### Calculated lattice parameter b, lattice parameter a and formation energy for crystals of space group Cmc2_1 that contain selenium

I ran HSE06 calculations in the unnamed plane-wave code for 7 crystals of space group Cmc2_1 that contain selenium, and the table gives the resulting lattice parameter b, lattice parameter a and formation energy.

```
crystal      b (Å)    a (Å)  formation energy (eV/atom)
Mg2CdSeS2   7.1451  12.4269                      -1.282
Mg2ZnSe2S   7.0853  12.3615                      -1.269
CdHg2Se2S   7.4440  12.8987                      -0.452
Cu2GeSe2S   6.7159  11.6680                      -0.364
Ag2SiSe3    7.3256  12.3347                      -0.363
Ag2SnSeS2   7.2776  12.4437                      -0.327
Ag2SnTe2Se  7.7336  13.6001                      -0.245
```

There was a general tendency for a larger lattice parameter b to go with a larger lattice parameter a. Ag2SiSe3 and Mg2CdSeS2 did not fit this. The lattice parameter b of Ag2SiSe3 was larger (7.3256 Å against 7.1451 Å), but its lattice parameter a was smaller, 12.3347 Å against 12.4269 Å. Of all the crystals in the table, Ag2SnTe2Se came out with the largest lattice parameter a, 13.6001 Å, while Cu2GeSe2S came out with the smallest lattice parameter a, 11.6680 Å.

The calculations did not establish that every crystal here can be made. Several are known only on paper.